## Values of formation energy and mean nearest-neighbour distance in crystals of four elements

Calculations with LDA, run in CP2K, provide the formation energy and mean nearest-neighbour distance of the 13 crystals of four elements below. The calculations do not produce the mean atomic mass. The formula alone determines it. Whether all of these crystals can be made does not follow from such calculations. Some exist only on paper.

| crystal | structure | formation energy (eV/atom) | mean atomic mass (u) | mean nearest-neighbour distance (Å) |
|---|---|---|---|---|
| TiZnPbS4 | R3m | −0.896 | 64 | 2.4038 |
| Hg4Te2SeS | Pm | −0.178 | 146 | 2.6229 |
| Zn2HgBiP | P4mm | 0.136 | 114 | 2.6113 |
| SnPb4Te4Se | R3m | −0.370 | 154 | 3.1084 |
| TiSnPb2O6 | I4mm | −2.058 | 68 | 2.0425 |
| Zn2Sn2SeS3 | P3m1 | −0.501 | 68 | 2.4285 |
| ScAlInN3 | Cm | −1.329 | 38 | 1.9543 |
| InSb3Te4Se2 | R3m | −0.200 | 115 | 2.9211 |
| BiSbP2O8 | Pm | −2.068 | 43 | 1.6387 |
| GeBi2Sb2Te7 | P3m1 | −0.146 | 136 | 3.0172 |
| AlAsPN | R3m | −0.085 | 37 | 2.0619 |
| Mg2CuGeO4 | Cm | −1.824 | 31 | 1.9953 |
| GeBi2Te2S2 | I-4m2 | −0.034 | 116 | 2.8465 |

The table places SnPb4Te4Se at the top in mean nearest-neighbour distance with 3.1084 Å and BiSbP2O8 at the bottom with 1.6387 Å. As a rule, the mean nearest-neighbour distance is larger where the mean atomic mass is higher, with some exceptions. Against the trend, the mean nearest-neighbour distance of Hg4Te2SeS is smaller than that of InSb3Te4Se2, 2.6229 Å against 2.9211 Å, although its mean atomic mass is higher, 146 u against 115 u. Another exception appears with AlAsPN and BiSbP2O8. Although BiSbP2O8 has the higher mean atomic mass, 43 u compared with 37 u for AlAsPN, its mean nearest-neighbour distance of 1.6387 Å is smaller than that of AlAsPN, which is 2.0619 Å.